Crystals that contain vanadium compared by formation energy and mean nearest-neighbour distance

Here are 11 crystals that contain vanadium, with their formation energy and mean nearest-neighbour distance as calculated with r2SCAN using VASP.

| crystal | structure | formation energy (eV/atom) | mean nearest-neighbour distance (Å) |
|---|---|---|---|
| VCdO3 | Pnma | −2.11 | 1.9763 |
| Ta4NbVN6 | P-6 | −1.32 | 2.0681 |
| Ta2NbVC4 | Pmm2 | −0.66 | 2.1798 |
| YVSe4 | I4_1/amd | −1.20 | 2.3704 |
| V10Si3Pb3 | P-62m | 0.06 | 2.4588 |
| V3Pt | Pm-3n | −0.49 | 2.4646 |
| V2Mo8Si3Ge3 | C2 | −0.33 | 2.5236 |
| V2FeMo | Heusler | −0.04 | 2.5586 |
| V2W2Si5Ge3 | Pm | −0.20 | 2.5635 |
| V2AlCu | P3m1 | 0.03 | 2.6155 |
| Sc4Zr2VTe2 | Amm2 | −0.61 | 2.8671 |

Looking at mean nearest-neighbour distance alone, Sc4Zr2VTe2 leads with 2.8671 Å, and VCdO3 trails with 1.9763 Å. Where the formation energy is higher, the mean nearest-neighbour distance is mostly larger too. V10Si3Pb3 and Sc4Zr2VTe2 go against this tendency. V10Si3Pb3 has the higher formation energy (0.06 eV/atom against −0.61 eV/atom), yet its mean nearest-neighbour distance is smaller than that of Sc4Zr2VTe2: 2.4588 Å compared with 2.8671 Å.